Table of surface energy and mean nearest-neighbour distance for films with (11-20) faces

For 16 films with (11-20) faces, the table gives the surface energy and mean nearest-neighbour distance as calculated with MACE-MPA-0 in MACE.

| crystal | crystal structure | film | surface energy (J/m²) | mean nearest-neighbour distance (Å) |
|---|---|---|---|---|
| HfMoN2(11-20) | P-6m2 | 4.5 Å | 1.35 | 2.07 |
| InPdSn(11-20) | P3m1 | 3.4 Å | 0.56 | 2.66 |
| ScAlN2(11-20) | P3m1 | 8.3 Å | 1.40 | 1.91 |
| AlAg(11-20) | WC type | 5.9 Å | 0.79 | 2.68 |
| InP(11-20) | wurtzite | 8.4 Å | 0.51 | 2.54 |
| AuPt(11-20) | WC type | 9.7 Å | 1.32 | 2.72 |
| MoN(11-20) | P6_3/mmc | 7.1 Å | 2.03 | 2.07 |
| Al2PN(11-20) | P3m1 | 7.0 Å | 0.61 | 1.97 |
| ZnSiN2(11-20) | R-3m | 5.7 Å | 0.84 | 1.85 |
| NiPt(11-20) | R-3m | 6.8 Å | 2.01 | 2.55 |
| HfTaNbC3(11-20) | P3m1 | 6.4 Å | 2.85 | 2.12 |
| AlGaO3(11-20) | R3c | 7.3 Å | 1.54 | 1.85 |
| Al3In2P5(11-20) | R3m | 4.0 Å | 0.58 | 2.37 |
| ZnCdSe2(11-20) | P3m1 | 4.2 Å | 0.19 | 2.46 |
| FeCo(11-20) | R-3m | 5.1 Å | 2.27 | 2.44 |
| FePd(11-20) | WC type | 8.2 Å | 1.66 | 2.54 |

For these crystals, the surface energy gives no clear indication of the mean nearest-neighbour distance. The surface energy is almost equal for MoN(11-20) and NiPt(11-20), at 2.03 J/m² and 2.01 J/m². Their mean nearest-neighbour distance differs clearly: 2.07 Å against 2.55 Å.